In this example, SIESTA 5.4.2 and PBE+D3(BJ) were used to calculate the band gaps for 9 crystals of four elements, and the results are collected in the table below. For the geometry, the structures were taken as relaxed earlier with r2SCAN. Only the mean atomic mass is not calculated here. It is simply derived from the formula of each crystal.

```
crystal,band gap (eV),mean atomic mass (u)
CaMgSi2O6 (C2/c),5.2,22
Cu2ZnSnS4 (I-4),0.4,55
ZnAlGaO4 (Imma),3.4,32
Si3Ge2SnN8 (C2),2.4,33
Cd2AgCCl (P4mm),1.1,76
Ga6Sb2AsP3 (C2),0.5,69
Cd2AgCCl (P4/mmm),0.7,76
MgZnSiO4 (Imma),3.3,26
HgSnH2O4 (Pmc2_1),0.4,48
```

Next, compare band gap and mean atomic mass. In this table, a larger band gap usually goes along with a lower mean atomic mass. Exceptions do occur, such as Cd2AgCCl (P4mm) compared with HgSnH2O4. With 1.1 eV against 0.4 eV, Cd2AgCCl (P4mm) has the larger band gap, but its mean atomic mass (76 u) is higher than that of HgSnH2O4 (48 u).

For a further exception, take Cd2AgCCl (P4/mmm) and Cu2ZnSnS4. You would expect Cd2AgCCl (P4/mmm), with the larger band gap of 0.7 eV against 0.4 eV, to follow the trend. Its mean atomic mass, however, is higher: 76 u for Cd2AgCCl (P4/mmm) compared with 55 u for Cu2ZnSnS4. Of the crystals listed, 3 contain silicon. Their mean band gap is 3.6 eV, while the others have a mean of 1.1 eV.

Calculations of this kind do not tell us whether all of these crystals can be made, and some of them exist only on paper.